Films that contain ruthenium, calculated surface energy, density of states near the Fermi level and work function

The table lists the surface energy, density of states near the Fermi level and work function of 15 films that contain ruthenium, calculated with PBEsol in Quantum ESPRESSO.

```
crystal         crystal structure    film  surface energy (J/m²)  DOS within 0.2 eV of the Fermi level (states/eV per atom)  work function (eV)
RuPbO4(100)               P-42_1m   9.5 Å                    0.5                                                      0.436               5.349
VRuO4(100)                   Cmmm   9.8 Å                    1.1                                                      0.540               5.265
NbRuO4(100)                  Cmmm  13.0 Å                    1.1                                                      0.709               4.891
BaSrRuO4(100)                I4mm   5.8 Å                    1.1                                                      1.022               3.186
HfTiRuN3(010)                Imm2   6.2 Å                    1.3                                                      0.149               3.335
IrRuSi4(11-20)               R-3m   7.7 Å                    1.6                                                      0.484               4.887
NiRuGe2(100)                 P2_1   9.4 Å                    1.7                                                      0.522               4.470
TiNbAl2Ru(110)               I4mm   8.7 Å                    2.0                                                      0.689               4.319
Ti2AlRu(110)               P4/mmm   4.4 Å                    2.1                                                      1.442               4.604
NiPtRu2(110)                 Pmmm   8.7 Å                    2.3                                                      1.565               5.391
AlRu2Mo(110)              Heusler   8.6 Å                    2.4                                                      0.691               4.719
Rh5Ru(100)                   C2/m   5.7 Å                    2.7                                                      1.341               4.955
PtRu(100)                  Pmn2_1   4.1 Å                    2.8                                                      1.763               5.079
CoRu(11-20)                  R-3m   7.7 Å                    3.0                                                      1.453               4.546
CoRu3(100)                   Imm2   4.0 Å                    3.4                                                      1.374               4.496
```

Of the crystals listed, PtRu(100) has the highest density of states near the Fermi level (1.763 states/eV per atom) and HfTiRuN3(010) the lowest density of states near the Fermi level (0.149 states/eV per atom). In most cases, a higher density of states near the Fermi level goes with a higher surface energy.

NbRuO4(100) and NiRuGe2(100) run against this tendency: NbRuO4(100) has the higher density of states near the Fermi level (0.709 states/eV per atom against 0.522 states/eV per atom), yet its surface energy is lower (1.1 J/m² against 1.7 J/m²). Likewise, BaSrRuO4(100) has a higher density of states near the Fermi level than IrRuSi4(11-20) (1.022 states/eV per atom and 0.484 states/eV per atom, respectively), while the surface energy of BaSrRuO4(100) (1.1 J/m²) is lower than that of IrRuSi4(11-20) (1.6 J/m²).